Debye temperature, Young's modulus and formation energy in a set of crystals that contain tantalum

The Debye temperature, Young's modulus and formation energy shown for the following 12 crystals that contain tantalum were obtained by calculation, with PET-MAD-S 1.6 as the method and UPET as the code.

| crystal | structure | elastic Debye temperature (K) | Young's modulus (GPa) | formation energy (eV/atom) |
|---|---|---|---|---|
| TaNbMo2 | P2/m | 308.18 | 170.1 | −0.07 |
| TiTaRu2 | P4/mmm | 344.08 | 199.2 | −0.62 |
| TaNb2Ge6 | C222 | 460.72 | 272.2 | −0.28 |
| ZrTa3C2 | C2/m | 395.48 | 272.3 | −0.69 |
| Ti2Ta2NbVSi12 | C2 | 634.84 | 314.7 | −0.49 |
| TaW2SiGe5 | Cm | 458.23 | 322.3 | 0.00 |
| TaNb3N5 | Cm | 577.60 | 339.2 | −1.27 |
| TaMoN2 | Pmm2 | 512.80 | 350.9 | −0.89 |
| Ta3NbC4 | I4/mmm | 489.48 | 351.8 | −0.73 |
| HfTa2NbC4 | R3m | 518.17 | 384.3 | −0.84 |
| Ta5VN6 | P-6 | 525.91 | 407.7 | −1.26 |
| Hf2TaNbN4 | P-6m2 | 555.31 | 438.5 | −1.61 |

At 0.00 eV/atom, the formation energy of TaW2SiGe5 is the highest in the set. At the other end is Hf2TaNbN4, with −1.61 eV/atom. Crystals with a higher formation energy tend to have a lower Young's modulus. One exception is TaW2SiGe5. Its formation energy of 0.00 eV/atom is higher than the −0.62 eV/atom of TiTaRu2, but its Young's modulus, 322.3 GPa, is higher than that of TiTaRu2, 199.2 GPa. The 4 crystals that contain nitrogen have a mean formation energy of −1.26 eV/atom, while the others have a mean of −0.46 eV/atom.